For this report I calculated the effective electron mass, formation energy, effective hole mass and mean nearest-neighbour distance of 18 crystals that contain zinc with PBEsol, using VASP 6.6.1, and the results are collected in the table.

| crystal | electron mass (mₑ) | formation energy (eV/atom) | hole mass (mₑ) | mean nearest-neighbour distance (Å) |
|---|---|---|---|---|
| ZnSiO3 (Pnma) | 0.3 | -2.18 | 1.97 | 1.836 |
| Zn3MoN4 (Pmc2_1) | 0.9 | -0.16 | 1.31 | 1.877 |
| Ca2Zn3O5 (R3m) | 0.2 | -1.95 | 0.99 | 2.009 |
| K4ZnCd3O6 (P1) | 0.2 | -1.23 | 0.62 | 2.235 |
| Zn3TeS2 (Cmc2_1) | 0.1 | -0.65 | 0.42 | 2.378 |
| ZnGaCuS3 (Cm) | 0.1 | -0.66 | 0.39 | 2.273 |
| ZnCd3Se8 (R-3) | 0.3 | -0.32 | 0.37 | 2.500 |
| Zn2Be3Cd2Te7 (R3m) | 0.1 | -0.31 | 0.34 | 2.531 |
| ZnCd3S4 (P-43m) | 0.1 | -0.66 | 0.31 | 2.408 |
| MgZnCd2Se4 (Imm2) | 0.1 | -0.73 | 0.29 | 2.527 |
| ZnCd2HgS4 (P1) | 0.1 | -0.54 | 0.27 | 2.424 |
| MgZnCd2Te2Se2 (P1) | 0.1 | -0.61 | 0.22 | 2.564 |
| ZnTe (zinc blende) | 0.1 | -0.40 | 0.18 | 2.628 |
| ZnHgS2 (P3m1) | 0.1 | -0.46 | 0.17 | 2.378 |
| ZnCd3Se4 (P3m1) | 0.1 | -0.56 | 0.17 | 2.563 |
| Zn2Cd2Te3Se (C2) | 0.1 | -0.43 | 0.16 | 2.575 |
| ZnCd3Te2Se2 (Pm) | 0.1 | -0.47 | 0.15 | 2.591 |
| Zn3HgSe4 (Pm) | 0.1 | -0.53 | 0.13 | 2.464 |

As far as I can see, the mean nearest-neighbour distance tends to be smaller where the effective hole mass is larger, with some exceptions. I noticed at least one case that does not fit. With 0.34 mₑ, the effective hole mass of Zn2Be3Cd2Te7 is larger than the 0.17 mₑ of ZnHgS2, but the mean nearest-neighbour distance of Zn2Be3Cd2Te7 is larger, at 2.531 Å against 2.378 Å. The mean nearest-neighbour distance ranges from 1.836 Å for ZnSiO3 to 2.628 Å for ZnTe.